# Calculated mean nearest-neighbour distance, density of states near the Fermi level, formation energy and density for crystals that contain titanium

The table below covers 7 crystals that contain titanium. The mean nearest-neighbour distance, density of states near the Fermi level, formation energy and density in it were calculated with MS1, using VASP.

```
crystal   structure  mean nearest-neighbour distance (Å)  DOS within 0.2 eV of the Fermi level (states/eV per atom)  formation energy (eV/atom)  density (g/cm³)
TiTaCN        P-6m2                               2.1990                                                      0.521                       -0.71              9.9
TiCo2Si2     I4/mmm                               2.3196                                                      0.458                       -0.55              5.9
TiAl         P4/mmm                               2.8169                                                      0.750                       -0.43              3.8
Ti2GaMo      P4/mmm                               2.7283                                                      0.635                       -0.43              6.9
Ti2AlMo      P4/mmm                               2.7345                                                      0.639                       -0.35              5.6
Ti2NiMo      P4/mmm                               2.6630                                                      0.900                       -0.28              7.1
Ti2CuMo      P4/mmm                               2.6912                                                      0.974                       -0.15              7.0
```

There's a tendency here in the other direction. Where the mean nearest-neighbour distance is larger, the density is usually lower. Not every crystal fits, though. Ti2CuMo has a mean nearest-neighbour distance of 2.6912 Å against 2.3196 Å for TiCo2Si2, but its density, at 7.0 g/cm³, is higher than the 5.9 g/cm³ of TiCo2Si2. Among these crystals, TiTaCN has the highest density, 9.9 g/cm³, while TiAl has the lowest, 3.8 g/cm³.